**Crystals that contain silver: volumes per atom**

The table lists 17 crystals that contain silver together with their volumes per atom, calculated with EAM in LAMMPS 22 Jul 2025. Mean atomic masses are included for reference. They are fixed by the formula and are not calculated quantities.

| crystal | structure | mean atomic mass (u) | volume per atom (Å³) |
|---|---|---|---|
| Ag2Au7 | P-31m | 177.2 | 16.9 |
| Ta3AgW4 | Pm | 173.3 | 17.0 |
| AgPt | I4_1/amd | 151.5 | 15.2 |
| Ag3Pt | Cmmm | 129.7 | 15.9 |
| AgMo | R-3m | 101.9 | 17.4 |
| Cu3Ag2Pt | Cm | 100.2 | 14.2 |
| TiAgPd2 | Pmmn | 92.1 | 16.3 |
| CoAg2 | fluorite | 91.6 | 17.7 |
| CuAg | P2_1/m | 85.7 | 14.5 |
| Cu5Ag3 | P2/m | 80.2 | 14.3 |
| Ta2Al5Ag | P4/mmm | 75.6 | 16.9 |
| CoNiCu4Ag2 | Pm | 73.4 | 13.3 |
| Co2Cu2Ag | R3m | 70.6 | 12.9 |
| AlAg | Pmma | 67.4 | 16.9 |
| AlCuAg | R3m | 66.1 | 15.3 |
| Ti2Al5Ag | P2 | 42.3 | 17.3 |
| Al5Ag | Pmmm | 40.5 | 16.7 |

The mean atomic mass gives no reliable indication of the volume per atom in this set. The largest volume per atom in the table belongs to CoAg2, with 17.7 Å³, and the smallest to Co2Cu2Ag, with 12.9 Å³. Averaged over the 6 crystals that contain copper, the volume per atom is 14.1 Å³, compared with 16.7 Å³ for the others.